## Data memo: band gaps of crystals that contain zinc

Scope: 8 crystals that contain zinc. Quantities: band gaps. Method: PBE+D4, run in CP2K. The column for mean atomic mass follows directly from each formula and involves no calculation of the crystal.

| crystal | structure | band gap (eV) | mean atomic mass (u) |
|---|---|---|---|
| ZnO | P4_2/mnm | 0.77 | 40.69 |
| SrZnNF | P4/nmm | 1.27 | 46.50 |
| SrZnPF | P4/nmm | 0.88 | 50.74 |
| SrZnAsF | P4/nmm | 0.72 | 61.73 |
| SrZnSbF | P4/nmm | 0.00 | 73.44 |
| Zn2CdSe3 | I-4m2 | 0.89 | 80.01 |
| ZnCd2Te2S | Imm2 | 0.55 | 96.24 |
| ZnCdTe2 | P-4m2 | 0.91 | 108.25 |

SrZnNF has the largest band gap in the table, 1.27 eV, and SrZnSbF the smallest, 0.00 eV. Sorting by mean atomic mass gives no clear ordering of the band gap. The band gap decreases steadily down the group in the series SrZnNF 1.27 eV, SrZnPF 0.88 eV, SrZnAsF 0.72 eV, SrZnSbF 0.00 eV.